Table of Young's modulus, Debye temperature and band gap: crystals of space group C2/c

This table holds calculated Young's modulus, Debye temperature and band gap for 9 crystals of space group C2/c. The calculations were done in VASP 6.6.1 at the PBEsol level.

| crystal | Young's modulus (GPa) | elastic Debye temperature (K) | band gap (eV) |
|---|---|---|---|
| AlInSe2 | 33.3 | 185.15 | 0.00 |
| BaS2 | 36.6 | 203.89 | 1.49 |
| NaSbO2 | 58.8 | 293.47 | 1.23 |
| NiAs2 | 127.8 | 351.45 | 0.24 |
| NaLiNb2O6 | 69.7 | 362.33 | 3.81 |
| MgSe2O5 | 76.4 | 382.86 | 3.26 |
| LaNbO4 | 144.1 | 420.96 | 3.60 |
| NbAlO4 | 259.3 | 673.66 | 2.64 |
| Sc2AlN3 | 388.8 | 929.04 | 0.42 |

As a rule, the Debye temperature is higher where the Young's modulus is higher, though the rule is not strict. One exception is NiAs2. Its Young's modulus is higher than that of NaLiNb2O6 (127.8 GPa against 69.7 GPa), and still its Debye temperature, at 351.45 K, is lower than that of NaLiNb2O6, at 362.33 K. If we separate the 3 crystals that contain aluminium from the rest, their mean Young's modulus is 227.1 GPa, against 85.6 GPa for the rest.